We begin with a table of 12 crystals of two elements. It shows the volume per atom and density of states near the Fermi level of each crystal, calculated in GPAW 26.7.0 with PBE+D3.

```
crystal	structure	volume per atom (Å³)	DOS within 0.2 eV of the Fermi level (states/eV per atom)
LaH3	Fm-3m	10.48	0.02
InTe	rock salt	30.05	0.48
Na2H	CdI2 type	20.28	0.18
CdTe	rock salt	27.50	0.43
CaHg	CsCl type	26.48	0.57
Li2H	CdI2 type	10.86	0.18
InS	rock salt	22.29	0.50
GaAs	NiAs type	19.36	0.43
AuSn	R-3m	22.48	0.42
ZnAu	R-3m	15.87	0.30
BaGe	Cmcm	32.55	0.33
SrHg	CsCl type	30.91	0.66
```

In most cases, a crystal whose volume per atom is larger also has a density of states near the Fermi level that is higher. The trend does not hold for BaGe and InS. Although the volume per atom of BaGe is larger (32.55 Å³ compared with 22.29 Å³), its density of states near the Fermi level of 0.33 states/eV per atom is lower than the 0.50 states/eV per atom of InS.

Among these crystals, the density of states near the Fermi level is highest for SrHg and lowest for LaH3, with values of 0.66 states/eV per atom and 0.02 states/eV per atom respectively. Of the crystals in the table, 3 contain hydrogen. Their mean density of states near the Fermi level is 0.13 states/eV per atom, whereas the remaining crystals have a mean of 0.46 states/eV per atom.